### Calculated density, volume per atom and effective electron mass for crystals of four elements

For 13 crystals of four elements we calculated the density, volume per atom and effective electron mass with PBE, using VASP 6.6.1, and the results are collected in the table below.

```
crystal      structure  density (g/cm³)  volume per atom (Å³)  electron mass (mₑ)
ScGaIn2O6          R-3             6.02                  12.1               0.251
AlInCu2O4         Pnnm             5.67                  12.2               0.538
Mg2Zn3CdO6          Cm             4.81                  13.0               0.212
PbSbPO6           P312             6.29                  13.4               0.389
CaLi2Si2O6         R-3             2.32                  13.4               0.511
LaScAs2O8        I-4m2             4.63                  13.8               0.557
Cd2SeSO8          Amm2             4.42                  14.5               0.405
Ba3ZrSn2O9        Cmmm             6.59                  14.9               0.291
Zn6TeSO4            Cm             5.48                  15.6               0.124
KLi2AuO2          Imm2             4.87                  16.0               0.358
LaSc3Co4Te4      P-43m             7.09                  19.9               0.649
Mg4SnTeSe4         R3m             4.69                  23.4               0.260
MgScTe2I         I-4m2             4.22                  35.5               0.704
```

No consistent trend links the volume per atom to the effective electron mass in these data. For the 4 crystals that contain scandium, the mean effective electron mass comes to 0.540 mₑ, and for the rest it comes to 0.343 mₑ.